# Mean nearest-neighbour distance and minimum direct gap of crystals of space group P-43m from calculation

We calculated the mean nearest-neighbour distance and minimum direct gap of 10 crystals of space group P-43m with LAK, using VASP 6.6.1, and collect the results in the table below. Unlike the other columns, the mean atomic mass does not result from the calculations and is obtained from the formula alone.

```
crystal      mean nearest-neighbour distance (Å)  minimum direct gap (eV)  mean atomic mass (u)
GaIn3N4                                    2.073                    0.456                 58.78
SiSn3C4                                    2.038                    2.234                 54.03
ScAl3N4                                    1.941                    4.446                 22.74
Zr3GeO8                                    1.981                    4.503                 39.52
Hf4CoIr3Sb4                                2.689                    1.458                153.05
SnC7                                       1.728                    1.830                 25.35
SiC7                                       1.637                    3.657                 14.02
Si3C5                                      1.752                    2.254                 18.04
Zr4CoIr3Sb4                                2.711                    1.535                123.96
Sc3AlN4                                    2.014                    2.998                 27.23
```

The minimum direct gap and the mean atomic mass are inversely correlated: where the minimum direct gap is larger, the mean atomic mass is usually lower. For Zr3GeO8 and Si3C5 the trend is reversed: Zr3GeO8 has the larger minimum direct gap of the two (4.503 eV against 2.254 eV), while its mean atomic mass is higher (39.52 u against 18.04 u).